## Reading a table of mean nearest-neighbour distance and formation energy for crystals of space group P4/mmm

We calculated the mean nearest-neighbour distance and formation energy of 14 crystals of space group P4/mmm with r2SCAN+rVV10, running the calculations in VASP 6.6.1. The table gathers the results. The mean atomic mass is listed for convenience. It is taken from the formula, not from the calculations.

```
crystal     mean atomic mass (u)  mean nearest-neighbour distance (Å)  formation energy (eV/atom)
ZrTiPb2O6                   64.9                               2.1441                     -2.6969
Rb2CaH2Cl2                  40.6                               2.6764                     -1.4777
HfTiC2                      62.6                               2.2429                     -1.0599
Pb4Se3S                    137.2                               3.0250                     -0.6786
MgSnTe2                     99.6                               3.0734                     -0.5970
CaAg2H2Cl2                  47.0                               2.3251                     -0.4624
WMoSi4                      65.4                               2.5848                     -0.4150
TiTaAl2                     70.7                               2.8186                     -0.3639
Sn2TeSe                    111.0                               3.0811                     -0.3327
MnNi6Sn                     65.7                               2.5147                     -0.1736
AgBiTe2                    143.0                               3.0831                     -0.0755
Al2Cu                       39.2                               2.4863                     -0.0290
PbSb                       164.5                               3.1154                      0.0761
WMo                        139.9                               2.6461                      0.3961
```

Start by finding the ends of the range. PbSb has the largest mean nearest-neighbour distance in the table, 3.1154 Å, and ZrTiPb2O6 has the smallest mean nearest-neighbour distance, 2.1441 Å. In this table, mean atomic mass and mean nearest-neighbour distance tend to move in the same direction, with a higher mean atomic mass in most cases pairing with a larger mean nearest-neighbour distance.

The trend breaks for ZrTiPb2O6 and Rb2CaH2Cl2: ZrTiPb2O6 has a higher mean atomic mass (64.9 u, against 40.6 u for Rb2CaH2Cl2), but the mean nearest-neighbour distance of ZrTiPb2O6 is smaller, at 2.1441 Å against 2.6764 Å. A close match in mean atomic mass does not mean a close match in mean nearest-neighbour distance. With 64.9 u and 65.4 u, ZrTiPb2O6 and WMoSi4 are nearly equal in mean atomic mass, yet their mean nearest-neighbour distance is 2.1441 Å and 2.5848 Å.